Calculated band gaps of crystals of space group Amm2 that contain oxygen

This report covers 12 crystals of space group Amm2 that contain oxygen. Their band gaps were obtained from LDA calculations carried out in Quantum ESPRESSO and are given in the following table. Unlike the other columns, the mean atomic mass was not calculated but derived from the formula. The present calculations do not address whether all of these crystals can be made. Certain of them exist only on paper.

```
crystal    mean atomic mass (u)  band gap (eV)
Hf3SnO8                    65.2           3.05
ZrGeO3                     42.4           2.39
Ba2ZrTiO6                  51.0           2.71
YCuS2O8                    28.7           2.15
RbNbO3                     45.3           1.92
Hf3VO8                     59.5           0.00
YAgS2O8                    32.4           2.77
YAuS2O8                    39.8           1.57
ZrTiPb2O6                  64.9           2.18
Sr2HfPbO6                  65.7           1.01
TiWO5                      44.5           0.00
SnPbO3                     74.8           1.35
```

In the series YCuS2O8 2.15 eV, YAgS2O8 2.77 eV, YAuS2O8 1.57 eV, only one element changes, moving down a single group of the periodic table, yet the band gap does not change in one direction throughout. The values of band gap and mean atomic mass do not appear to be related in any systematic way here. YCuS2O8 and ZrTiPb2O6 show that a similar band gap need not imply a similar mean atomic mass: their band gaps are 2.15 eV and 2.18 eV, their mean atomic masses 28.7 u and 64.9 u.